Calculated density of states near the Fermi level and volume per atom for crystals that contain zirconium

For 10 crystals that contain zirconium, the table gives the density of states near the Fermi level and volume per atom as calculated with WC in GPAW.

```
crystal              DOS within 0.2 eV of the Fermi level (states/eV per atom)  volume per atom (Å³)
Zr3Sn (Pm-3n)                                                            1.383                 21.59
MgZr2Ti (P4/mmm)                                                         0.946                 20.87
Zr3Al (Pm-3n)                                                            1.137                 20.55
Zr2NiPt (P4/mmm)                                                         1.117                 17.13
ZrIr2 (cubic Laves)                                                      0.937                 16.58
ZrTaC (P3m1)                                                             0.982                 14.98
ZrAlCu2 (Heusler)                                                        0.317                 14.76
Zr2TiTaN2 (Amm2)                                                         0.436                 14.17
ZrN (rock salt)                                                          0.324                 11.76
ZrTi2C3 (P-3m1)                                                          0.152                 10.88
```

Of all entries, Zr3Sn has the largest volume per atom (21.59 Å³) and ZrTi2C3 the smallest volume per atom (10.88 Å³). Where the volume per atom is larger, the density of states near the Fermi level is usually higher too. Not all crystals follow this. MgZr2Ti has a larger volume per atom than Zr2NiPt (20.87 Å³ against 17.13 Å³) but a lower density of states near the Fermi level (0.946 states/eV per atom against 1.117 states/eV per atom). Compare ZrTaC and ZrAlCu2: nearly equal volume per atom (14.98 Å³, 14.76 Å³), clearly different density of states near the Fermi level (0.982 states/eV per atom, 0.317 states/eV per atom).